Density of states near the Fermi level and volume per atom for a set of crystals that contain tin

For 11 crystals that contain tin, we calculated the density of states near the Fermi level and volume per atom with WC, using GPAW 26.7.0. The results are collected in the table.

```
crystal     structure  DOS within 0.2 eV of the Fermi level (states/eV per atom)  volume per atom (Å³)
AuSn             R-3m                                                       0.43                 22.49
PtSn        NiAs type                                                       0.37                 20.12
Hg2SnS3         P-3m1                                                       0.20                 21.31
GeSn      zinc blende                                                       0.05                 28.56
LuAuSn   half-Heusler                                                       0.07                 23.61
AuSn        NiAs type                                                       0.33                 22.72
Si3Sn           Fm-3m                                                       0.54                 17.74
Ta3Sn      Cu3Au type                                                       0.97                 18.33
Au3Sn      Cu3Au type                                                       0.37                 18.80
Ni3Sn           Fm-3m                                                       0.68                 12.54
SnSe        CsCl type                                                       0.51                 23.43
```

On the whole, the density of states near the Fermi level falls as the volume per atom rises: where the volume per atom is larger, the density of states near the Fermi level is mostly lower. SnSe and Hg2SnS3 go against this tendency. The volume per atom is 23.43 Å³ for SnSe and 21.31 Å³ for Hg2SnS3, so it is larger for SnSe, but the density of states near the Fermi level of SnSe is higher: 0.51 states/eV per atom compared with 0.20 states/eV per atom. Of all crystals in the table, GeSn has the largest volume per atom (28.56 Å³), and Ni3Sn has the smallest volume per atom (12.54 Å³).